### Table of densities of states near the Fermi level for crystals of space group P4/mmm

For 9 crystals of space group P4/mmm, densities of states near the Fermi level as calculated with LDA using FLEUR. Before these calculations, all structures were relaxed with PBE. Unlike the other columns, mean atomic mass follows directly from the formula.

| crystal | DOS within 0.2 eV of the Fermi level (states/eV per atom) | mean atomic mass (u) |
|---|---|---|
| YGa5Co | 0.307 | 70.92 |
| TiMo5 | 0.556 | 87.94 |
| YCoGe5 | 0.599 | 73.00 |
| CsRb | 0.996 | 109.19 |
| HfTiN2 | 0.409 | 63.59 |
| TiTaMo6 | 0.584 | 100.56 |
| ZnCdSn2O4 | 0.175 | 59.90 |
| Na4Cd2CS2 | 0.391 | 43.66 |
| TiAlBi2O6 | 0.289 | 58.88 |

Where density of states near the Fermi level is higher, mean atomic mass is mostly higher as well. For Na4Cd2CS2 the density of states near the Fermi level is higher than for ZnCdSn2O4 (0.391 states/eV per atom, 0.175 states/eV per atom), but the mean atomic mass is lower (43.66 u, 59.90 u).